**Results for point defects in crystals that contain aluminium: density of states near the Fermi level and outward shift of the neighbours**

Listed are 9 point defects in crystals that contain aluminium with their density of states near the Fermi level and outward shift of the neighbours, as calculated in VASP 6.6.1 with PBEsol.

| crystal | crystal structure | defect | DOS within 0.4 eV of the Fermi level (states/eV per atom) | mean outward shift of neighbours (Å) |
|---|---|---|---|---|
| YAl8Cu4 | I4/mmm | Y-on-Al antisite (14-fold site), cell of 26 atoms | 0.325 | 0.06 |
| AlPt5P | P4/mmm | Al-on-P antisite, cell of 28 atoms | 0.267 | 0.04 |
| Al6Ag | C2/m | Ag-on-Al antisite (next to 3 Ag and 9 Al), cell of 28 atoms | 0.410 | 0.00 |
| Al12Mo | Im-3 | Mo-on-Al antisite, cell of 26 atoms | 0.398 | -0.04 |
| Al7Cu | C2/m | Al vacancy (site 4 of 4), cell of 31 atoms | 0.381 | -0.05 |
| AlCo | R-3m | Co-on-Al antisite, cell of 32 atoms | 0.980 | -0.05 |
| TiTaAl4 | Imma | Al vacancy (site 1 of 4), cell of 23 atoms | 0.505 | -0.05 |
| AlInSbN | P3m1 | Sb-on-Al antisite, cell of 36 atoms | 0.269 | -0.08 |
| Al2Ga2SbN3 | Pm | Sb-on-Ga antisite (next to 1 N), cell of 32 atoms | 0.112 | -0.10 |

The data gave no sign of a clear link between outward shift of the neighbours and density of states near the Fermi level. The largest outward shift of the neighbours was found for the Y-on-Al antisite in YAl8Cu4, at 0.06 Å. The smallest outward shift of the neighbours was that of the Sb-on-Ga antisite in Al2Ga2SbN3, at -0.10 Å.